Elastic constant C11, transverse speed of sound, density and longitudinal speed of sound for a set of crystals of space group R3

The table lists 12 crystals of space group R3 with their elastic constant C11, transverse speed of sound, density and longitudinal speed of sound. We calculate all values with SevenNet-l3i5 in SevenNet 0.13.0.

```
crystal      C11 (GPa)  transverse speed of sound (km/s)  density (g/cm³)  longitudinal speed of sound (km/s)
Co4SiGe3         259.0                             2.596            8.278                                5.38
Hg6Se5S           59.4                             1.256            7.462                                2.80
Sc2AlBiO6        267.4                             3.422            5.891                                6.31
HfZn2SiO6        286.5                             2.151            6.829                                5.08
HfTiGaCuO6       267.9                             2.260            6.882                                5.32
ScAl3O6          386.0                             5.352            3.895                                9.58
ScGaIn2O6        279.8                             3.285            6.040                                6.49
TiFe2BiO6        224.6                             2.213            6.326                                5.22
AlFeBi2O6        222.8                             2.639            8.176                                4.67
CaSc2TiO6        272.6                             4.230            3.738                                8.08
Al3InO6          380.8                             4.605            4.977                                8.29
Al2Ga5BiO12      306.8                             3.319            6.386                                6.39
```

The elastic constant C11 ranges from 59.4 GPa for Hg6Se5S to 386.0 GPa for ScAl3O6. As a rule, a higher elastic constant C11 comes with a higher longitudinal speed of sound. The rule is a tendency, not a law. Sc2AlBiO6 has an elastic constant C11 of 267.4 GPa and a longitudinal speed of sound of 6.31 km/s. HfZn2SiO6 has a higher elastic constant C11, 286.5 GPa. Its longitudinal speed of sound, 5.08 km/s, is nonetheless lower. This pair goes against the trend. A similar elastic constant C11 does not mean a similar longitudinal speed of sound. HfTiGaCuO6 has 267.9 GPa and CaSc2TiO6 has 272.6 GPa, but the longitudinal speed of sound is 5.32 km/s for HfTiGaCuO6 and 8.08 km/s for CaSc2TiO6.